Point defects in crystals that contain selenium compared by defect formation energy and gap between filled and empty levels

The table lists defect formation energy and gap between filled and empty levels for 10 point defects in crystals that contain selenium, calculated with rev-vdW-DF2 in Quantum ESPRESSO 7.5.

| crystal | crystal structure | defect | defect formation energy (eV) | gap between filled and empty levels (eV) |
|---|---|---|---|---|
| WMoTe3Se | P3m1 | Mo vacancy, cell of 23 atoms | 3.596 | 0.00 |
| WMo3Te6Se2 | Pmm2 | H interstitial, cell of 25 atoms | 0.472 | 0.00 |
| WTeSe | P-3m1 | Se-on-W antisite, cell of 24 atoms | 3.458 | 0.00 |
| GeSe | R3m | Ge-on-Se antisite, cell of 32 atoms | 1.334 | 0.00 |
| PdPtSe2S2 | P-1 | S vacancy (next to 2 Pt and 1 S), cell of 23 atoms | 2.985 | 0.15 |
| HfSnSe4 | P-3m1 | Sn vacancy, cell of 23 atoms | 2.621 | 0.28 |
| ZrSeS | P3m1 | S-on-Se antisite, cell of 27 atoms | −0.502 | 0.53 |
| WMoTe2Se2 | P3m1 | Mo-on-W antisite, +2.25% biaxial strain in the (0001) plane, cell of 24 atoms | −0.527 | 0.62 |
| Mo2Se3S | P3m1 | S-on-Se antisite (site 1 of 3), cell of 24 atoms | −0.563 | 0.78 |
| CdPbSe2 | P3m1 | Cd-on-Pb antisite (site 2 of 2), cell of 32 atoms | 0.438 | 0.80 |

In most pairs, the crystal with the higher defect formation energy has the smaller gap between filled and empty levels. The S vacancy in PdPtSe2S2 and the H interstitial in WMo3Te6Se2 go against this. The defect formation energy is 2.985 eV for the S vacancy in PdPtSe2S2 and 0.472 eV for the H interstitial in WMo3Te6Se2, while the gap between filled and empty levels is 0.15 eV for the S vacancy in PdPtSe2S2 and 0.00 eV for the H interstitial in WMo3Te6Se2, so the S vacancy in PdPtSe2S2 has the larger gap between filled and empty levels despite its higher defect formation energy. The Cd-on-Pb antisite in CdPbSe2 and the Mo-on-W antisite in WMoTe2Se2 also go against the tendency. The defect formation energy of the Cd-on-Pb antisite in CdPbSe2 is higher, at 0.438 eV compared with −0.527 eV for the Mo-on-W antisite in WMoTe2Se2, but its gap between filled and empty levels is larger, with 0.80 eV against 0.62 eV. Here the defects carry no charge, and their energies refer to exchange of atoms with the pure elements.